Table of density and birefringence for crystals of space group P6_3/mmc

Listed below are 8 crystals of space group P6_3/mmc. For each, the density and birefringence were calculated with LDA, using VASP 6.6.1.

```
crystal  density (g/cm³)  birefringence, extraordinary less ordinary index
LiTaO2             9.952                                             -1.15
GaAgO2             7.532                                             -0.21
LiGaO2             4.295                                             -0.21
MgO                3.127                                              0.00
SrO                4.442                                              0.01
BaS                3.767                                              0.13
Li3N               1.813                                              0.18
LiO                2.529                                              0.35
```

Among these crystals, the birefringence is highest for LiO (0.35). It is lowest for LiTaO2 (-1.15). As a rule, a higher density comes with a lower birefringence. The trend is clear but not strict. SrO and LiGaO2 form an exception. The density of SrO is 4.442 g/cm³, against 4.295 g/cm³ for LiGaO2. The birefringence of SrO is 0.01, which is higher than the -0.21 of LiGaO2.